The table below lists the maximum shift of a host atom, outward shift of the neighbours and defect formation energy of 9 point defects in crystals that contain iron, calculated at the PET-OMat-S level with UPET 0.3.1.

| crystal | crystal structure | defect | max. shift of a host atom (Å) | mean outward shift of neighbours (Å) | defect formation energy (eV) |
|---|---|---|---|---|---|
| Fe3P | I-4 | P-on-Fe antisite (next to 12 Fe and 2 P), cell of 32 atoms | 0.198 | 0.02 | 1.758 |
| Fe2Ni2CuAu | Pm | Cu-on-Ni antisite (next to 2 Au, 1 Cu, 3 Fe and 6 Ni), cell of 36 atoms | 0.025 | 0.02 | 0.194 |
| Fe2Co3Pt3 | P-4m2 | Fe-on-Co antisite (next to 4 Co, 4 Fe and 4 Pt), cell of 32 atoms | 0.028 | 0.01 | 0.042 |
| CrAlFe2 | Heusler | Cr-on-Fe antisite, cell of 32 atoms | 0.039 | 0.00 | 0.208 |
| Fe2B | I4/mcm | B vacancy, cell of 23 atoms | 0.074 | −0.01 | 1.507 |
| FeCo3 | P4/mmm | Co-on-Fe antisite, cell of 32 atoms | 0.030 | −0.02 | 0.021 |
| MnFeNiPt | P4mm | Pt vacancy, cell of 31 atoms | 0.065 | −0.05 | 2.286 |
| Mn2FeIr | Heusler | Ir vacancy, cell of 31 atoms | 0.136 | −0.14 | 2.190 |
| Fe3Sn | Fm-3m | Sn vacancy, cell of 31 atoms | 0.906 | −0.51 | 0.347 |

The largest maximum shift of a host atom in the table is found for the Sn vacancy in Fe3Sn, at 0.906 Å, and the smallest for the Cu-on-Ni antisite in Fe2Ni2CuAu, at 0.025 Å. Across the table, the maximum shift of a host atom generally follows the defect formation energy: where the defect formation energy is higher, the maximum shift of a host atom is usually larger too. For the Pt vacancy in MnFeNiPt and the Sn vacancy in Fe3Sn the tendency does not hold. With 2.286 eV, the defect formation energy of the Pt vacancy in MnFeNiPt is higher than the 0.347 eV of the Sn vacancy in Fe3Sn, yet its maximum shift of a host atom, 0.065 Å, is smaller than 0.906 Å. The defects are neutral. Their energies refer to the exchange of atoms with the pure elements.